This table holds formation energy and Debye temperature of 8 crystals that contain indium, each computed with PET-OMat-S using UPET 0.3.1.

| crystal | formation energy (eV/atom) | elastic Debye temperature (K) |
|---|---|---|
| Al2Ga3InN6 (R3) | −0.7185 | 631.38 |
| GdInN2 (R-3m) | −0.7119 | 370.23 |
| Al3InAg4Te8 (C2) | −0.3497 | 178.65 |
| In3As2P (I-4m2) | −0.2278 | 252.38 |
| Ga2InBi2P (I-4m2) | 0.0103 | 171.82 |
| Ga2InBi3 (I-4m2) | 0.0472 | 151.56 |
| InBi (NiAs type) | 0.0754 | 90.64 |
| Al2InBi3 (P3m1) | 0.0933 | 169.93 |

Of all entries, Al2InBi3 has the highest formation energy at 0.0933 eV/atom, while Al2Ga3InN6 has the lowest at −0.7185 eV/atom. Crystals with a higher formation energy mostly have a lower Debye temperature.

Not every pair follows this. For In3As2P the formation energy is −0.2278 eV/atom, for Al3InAg4Te8 it is −0.3497 eV/atom, yet the Debye temperature of In3As2P, at 252.38 K, is higher than the 178.65 K of Al3InAg4Te8. The mean formation energy is 0.0565 eV/atom among the 4 crystals that contain bismuth and −0.5020 eV/atom among the rest. A similar formation energy does not ensure a similar Debye temperature: Al2Ga3InN6 and GdInN2 have −0.7185 eV/atom and −0.7119 eV/atom, yet 631.38 K and 370.23 K.